## Table of formation energy, density and mean nearest-neighbour distance for crystals of space group Amm2 that contain germanium

For each of 9 crystals of space group Amm2 that contain germanium, the file records the formation energy, density and mean nearest-neighbour distance as calculated with r2SCAN using GPAW 26.7.0.

| crystal | formation energy (eV/atom) | density (g/cm³) | mean nearest-neighbour distance (Å) |
|---|---|---|---|
| CsGeIBr2 | −1.2712 | 4.2 | 2.9074 |
| Ti3CoPd2Ge3 | −0.6481 | 7.9 | 2.4765 |
| La2Zn6Ge2Sn | −0.4676 | 7.0 | 2.6685 |
| Nb2Mo2Si5Ge3 | −0.3157 | 7.0 | 2.6611 |
| V2Mo2Si5Ge3 | −0.2783 | 6.6 | 2.5866 |
| Ta2Mo2Si5Ge3 | −0.2694 | 8.6 | 2.6580 |
| LiNi3Cu3Ge | −0.0523 | 8.2 | 2.4829 |
| Si12GeSnC10 | 0.0118 | 3.8 | 1.9478 |
| Si4GeC3 | 0.1897 | 3.6 | 1.9616 |

The values of formation energy span from −1.2712 eV/atom (CsGeIBr2) up to 0.1897 eV/atom (Si4GeC3). Crystals with a higher formation energy generally have a smaller mean nearest-neighbour distance, although the pattern is not without exceptions. The trend does not hold for Ta2Mo2Si5Ge3 and Ti3CoPd2Ge3. Although Ta2Mo2Si5Ge3 has the higher formation energy of the two (−0.2694 eV/atom versus −0.6481 eV/atom), its mean nearest-neighbour distance of 2.6580 Å is larger than that of Ti3CoPd2Ge3 (2.4765 Å). Taking only the 5 crystals that contain silicon, the mean formation energy comes to −0.1324 eV/atom. The other crystals give a mean of −0.6098 eV/atom.